The table lists the densities of states near the Fermi level of 9 crystals that contain tantalum, calculated with PBEsol in VASP. The crystal structures were relaxed beforehand with PBE. The formula, not the calculation, gives the mean atomic mass.

| crystal | structure | mean atomic mass (u) | DOS within 0.2 eV of the Fermi level (states/eV per atom) |
|---|---|---|---|
| TaPb2BiO6 | P4/mmm | 90.0 | 0.177 |
| TaWSi4 | Cmmm | 79.5 | 0.240 |
| TaNbMoSi6 | P2 | 59.8 | 0.319 |
| Ta3NbC4 | P4/mmm | 85.5 | 0.336 |
| TiTaNi2Si4 | P2/m | 57.3 | 0.528 |
| TaV2MoSe6 | R3 | 85.3 | 0.635 |
| Ta2RuRe | Heusler | 162.3 | 0.672 |
| TiTaAlCo | Pmmm | 78.7 | 1.049 |
| ZrHf2Ta3Sb2 | Pm | 154.3 | 1.091 |

The density of states near the Fermi level ranges from 0.177 states/eV per atom for TaPb2BiO6 to 1.091 states/eV per atom for ZrHf2Ta3Sb2. No clear link between density of states near the Fermi level and mean atomic mass appears here. The 3 crystals that contain silicon have a mean density of states near the Fermi level of 0.362 states/eV per atom, the others one of 0.660 states/eV per atom.